Maximum atomic spin moment and gap between filled and empty levels of point defects in crystals that contain caesium

For 17 point defects in crystals that contain caesium, the table gives the maximum atomic spin moment and gap between filled and empty levels as calculated with PBEsol in Quantum ESPRESSO.

<table>
<tr><th>crystal</th><th>crystal structure</th><th>defect</th><th>max. spin moment of an atom (μB)</th><th>gap between filled and empty levels (eV)</th></tr>
<tr><td>CsRbO</td><td>half-Heusler</td><td>Rb vacancy, −0.5% biaxial strain in the (001) plane, cell of 23 atoms</td><td>0.13</td><td>0.00</td></tr>
<tr><td>Cs2NaAsO4</td><td>P2_1/m</td><td>Na vacancy, cell of 31 atoms</td><td>0.11</td><td>0.00</td></tr>
<tr><td>Cs2SnBr6</td><td>Fm-3m</td><td>16.7% Se</td><td>0.47</td><td>0.00</td></tr>
<tr><td>CsRbNiF6</td><td>F-43m</td><td>Ba-doped, cell of 36 atoms</td><td>0.18</td><td>0.00</td></tr>
<tr><td>Cs2MnCl4</td><td>I4/mmm</td><td>Cu-doped, cell of 28 atoms</td><td>4.22</td><td>0.00</td></tr>
<tr><td>CsMnCl3</td><td>R3m</td><td>Cs vacancy (site 3 of 3), cell of 29 atoms</td><td>4.20</td><td>0.00</td></tr>
<tr><td>CsI</td><td>rock salt</td><td>I vacancy, cell of 31 atoms</td><td>0.02</td><td>0.03</td></tr>
<tr><td>CsCl</td><td>CsCl type</td><td>Cs interstitial, cell of 33 atoms</td><td>0.08</td><td>0.08</td></tr>
<tr><td>Cs2PdBr4</td><td>P4/mmm</td><td>Se-doped, cell of 28 atoms</td><td>0.36</td><td>0.09</td></tr>
<tr><td>CsAgO</td><td>I4/mmm</td><td>8.33% Pb</td><td>0.04</td><td>0.18</td></tr>
<tr><td>CsCuO2</td><td>Cmcm</td><td>12.5% Zn</td><td>0.20</td><td>0.28</td></tr>
<tr><td>CsBr</td><td>CsCl type</td><td>Br interstitial, cell of 33 atoms</td><td>0.36</td><td>0.40</td></tr>
<tr><td>CsBC7</td><td>Amm2</td><td>B vacancy, cell of 35 atoms</td><td>0.21</td><td>0.50</td></tr>
<tr><td>Cs2MgZnF6</td><td>Fm-3m</td><td>Cu-doped, cell of 40 atoms</td><td>0.73</td><td>0.54</td></tr>
<tr><td>Cs2LiGaF6</td><td>P-3m1</td><td>F vacancy, cell of 29 atoms</td><td>0.11</td><td>0.78</td></tr>
<tr><td>CsSbP2O8</td><td>P-3</td><td>P vacancy, cell of 35 atoms</td><td>0.34</td><td>0.94</td></tr>
<tr><td>Cs2LiGaH4F2</td><td>C2/m</td><td>Ti-doped, cell of 40 atoms</td><td>0.55</td><td>0.95</td></tr>
</table>

Of all crystals listed, Cu-doped Cs2MnCl4 shows the largest maximum atomic spin moment, at 4.22 μB, while the I vacancy in CsI shows the smallest, at 0.02 μB. The gap between filled and empty levels and the maximum atomic spin moment show no clear relation in this table. The mean maximum atomic spin moment is 2.83 μB among the 3 crystals that contain chlorine and 0.27 μB among the others.